# Table of maximum zone-centre phonon frequency without LO shift, lattice parameter a and minimum optical phonon frequency for crystals of space group Pmm2 that contain sulfur

Listed here are 10 crystals of space group Pmm2 that contain sulfur together with their maximum zone-centre phonon frequency without LO shift, lattice parameter a and minimum optical phonon frequency, which were obtained from SevenNet-l3i5 calculations in SevenNet 0.13.0. Unlike the other columns, the mean atomic mass comes from the formula alone, not from the calculations.

\begin{tabular}{lrrrr}
\hline
crystal & mean atomic mass (u) & max. phonon at Γ, no LO shift (cm⁻¹) & a (Å) & min. optical phonon at Γ (cm⁻¹) \\
\hline
Pb8Te3Se3S2 & 146.34 & 201 & 4.45 & -68.3 \\
Cd4Te3S & 108.06 & 229 & 4.56 & 29.3 \\
Sn8Te3Se3S2 & 102.09 & 216 & 4.33 & -85.0 \\
Cd8Te3Se3S2 & 98.94 & 256 & 3.91 & -97.6 \\
BePbSeS & 81.81 & 521 & 3.69 & 58.1 \\
Ba2ZrTiS6 & 60.61 & 397 & 4.95 & -86.5 \\
Zr3HfS8 & 59.05 & 359 & 4.44 & 46.0 \\
BeCdSeS & 58.11 & 518 & 3.78 & 76.2 \\
Ta2NbPS10 & 57.60 & 391 & 4.63 & -318.3 \\
MnBeSeS & 43.75 & 516 & 3.74 & 102.3 \\
\hline
\end{tabular}

Among these crystals, MnBeSeS has the highest minimum optical phonon frequency, 102.3 cm⁻¹, and Ta2NbPS10 the lowest minimum optical phonon frequency, -318.3 cm⁻¹. Crystals with a higher minimum optical phonon frequency tend to have a smaller lattice parameter a.

Compared with Cd8Te3Se3S2, Cd4Te3S has a higher minimum optical phonon frequency (29.3 cm⁻¹ vs. -97.6 cm⁻¹) and still a larger lattice parameter a (4.56 Å vs. 3.91 Å), contrary to the trend. Splitting the table into the 3 crystals that contain beryllium and the rest gives mean values of minimum optical phonon frequency of 78.9 cm⁻¹ and -82.9 cm⁻¹, respectively. For the phonon frequencies tabulated here, negative values correspond to imaginary modes. Such modes indicate that this form of the structure is not stable.